The following values of distance to the site's neighbours, change in volume per atom and density of states near the Fermi level were computed for 11 point defects in crystals that contain platinum. All calculations were performed with PBE in Quantum ESPRESSO.

```json
[
  {"crystal": "Fe3Pt", "crystal structure": "Cu3Au type", "defect": "16.7% Co", "mean distance to neighbours (Å)": 2.63, "change in volume (%)": -1.01, "DOS within 0.4 eV of the Fermi level (states/eV per atom)": 1.012},
  {"crystal": "Pt2Ru3", "crystal structure": "I4/mmm", "defect": "25% Pd, −0.8% biaxial strain in the (001) plane", "mean distance to neighbours (Å)": 2.77, "change in volume (%)": -0.23, "DOS within 0.4 eV of the Fermi level (states/eV per atom)": 1.128},
  {"crystal": "AlPtMo6", "crystal structure": "Pm-3", "defect": "Zn-doped, cell of 32 atoms", "mean distance to neighbours (Å)": 2.78, "change in volume (%)": -0.12, "DOS within 0.4 eV of the Fermi level (states/eV per atom)": 0.717},
  {"crystal": "SrPt2", "crystal structure": "cubic Laves", "defect": "La-doped, cell of 24 atoms", "mean distance to neighbours (Å)": 3.29, "change in volume (%)": 0.00, "DOS within 0.4 eV of the Fermi level (states/eV per atom)": 0.595},
  {"crystal": "In2Pt", "crystal structure": "antifluorite", "defect": "Sb-doped, cell of 24 atoms", "mean distance to neighbours (Å)": 2.77, "change in volume (%)": 0.38, "DOS within 0.4 eV of the Fermi level (states/eV per atom)": 0.428},
  {"crystal": "PdPtSi2", "crystal structure": "P4mm", "defect": "Ge-doped, cell of 32 atoms", "mean distance to neighbours (Å)": 2.60, "change in volume (%)": 0.71, "DOS within 0.4 eV of the Fermi level (states/eV per atom)": 0.229},
  {"crystal": "PtSi", "crystal structure": "Pnma", "defect": "25% Ga", "mean distance to neighbours (Å)": 2.67, "change in volume (%)": 1.17, "DOS within 0.4 eV of the Fermi level (states/eV per atom)": 0.226},
  {"crystal": "AlPt3", "crystal structure": "Cu3Au type", "defect": "In-doped, cell of 32 atoms", "mean distance to neighbours (Å)": 2.84, "change in volume (%)": 1.31, "DOS within 0.4 eV of the Fermi level (states/eV per atom)": 0.621},
  {"crystal": "TiAlCoPt", "crystal structure": "Pmmm", "defect": "25% Sc", "mean distance to neighbours (Å)": 2.80, "change in volume (%)": 1.73, "DOS within 0.4 eV of the Fermi level (states/eV per atom)": 0.661},
  {"crystal": "AlCuPt2", "crystal structure": "P4/mmm", "defect": "12.5% Sn", "mean distance to neighbours (Å)": 2.79, "change in volume (%)": 1.74, "DOS within 0.4 eV of the Fermi level (states/eV per atom)": 0.218},
  {"crystal": "PdPt3Si2", "crystal structure": "C222", "defect": "25% As", "mean distance to neighbours (Å)": 2.57, "change in volume (%)": 3.05, "DOS within 0.4 eV of the Fermi level (states/eV per atom)": 0.312}
]
```

As a rule, though not without exceptions, the change in volume per atom is smaller for those crystals whose density of states near the Fermi level is higher. An exception to this is found in TiAlCoPt with 25% Sc and Sb-doped In2Pt. The density of states near the Fermi level of TiAlCoPt with 25% Sc is higher (0.661 states/eV per atom against 0.428 states/eV per atom), yet its change in volume per atom is larger, at 1.73 % compared with 0.38 %. The density of states near the Fermi level ranges from 0.218 states/eV per atom for AlCuPt2 with 12.5% Sn to 1.128 states/eV per atom for Pt2Ru3 with 25% Pd.